**Crystals of space group I4_1/amd that contain oxygen: lattice parameter a and formation energy**

This table holds calculated lattice parameter a and formation energy for 14 crystals of space group I4_1/amd that contain oxygen. The calculations used PBE+U and were run in VASP 6.6.1. Unlike the other columns, the mean atomic mass follows directly from the formula.

| crystal | a (Å) | formation energy (eV/atom) | mean atomic mass (u) |
|---|---|---|---|
| MgMnO2 | 6.20 | -2.51 | 28 |
| Ni2PO5 | 5.36 | -1.86 | 29 |
| MnCr2O4 | 6.09 | -2.33 | 32 |
| TiFe2O4 | 6.15 | -2.39 | 32 |
| V2CoO4 | 6.03 | -2.23 | 32 |
| Ni2AsO5 | 5.57 | -1.36 | 34 |
| Ni2SbO5 | 5.78 | -1.26 | 40 |
| Fe2Sb2O7 | 7.24 | -1.71 | 42 |
| NdVO4 | 7.44 | -3.18 | 43 |
| SmVO4 | 7.35 | -3.19 | 44 |
| GdVO4 | 7.31 | -3.17 | 45 |
| MnRu2O4 | 6.48 | -1.38 | 46 |
| LuVO4 | 7.06 | -3.21 | 48 |
| Cr2Hg2OF6 | 7.78 | -2.21 | 58 |

A larger lattice parameter a tends to go with a higher mean atomic mass. This is a tendency, not a strict rule. The tendency does not hold for MgMnO2 and Ni2AsO5. Here MgMnO2 has the larger lattice parameter a, 6.20 Å against 5.57 Å, but a lower mean atomic mass, 28 u against 34 u.

NdVO4 is another exception. It has the larger lattice parameter a (7.44 Å against 7.06 Å for LuVO4), but its mean atomic mass is lower: 43 u against 48 u. The lattice parameter a ranges from 5.36 Å for Ni2PO5 to 7.78 Å for Cr2Hg2OF6.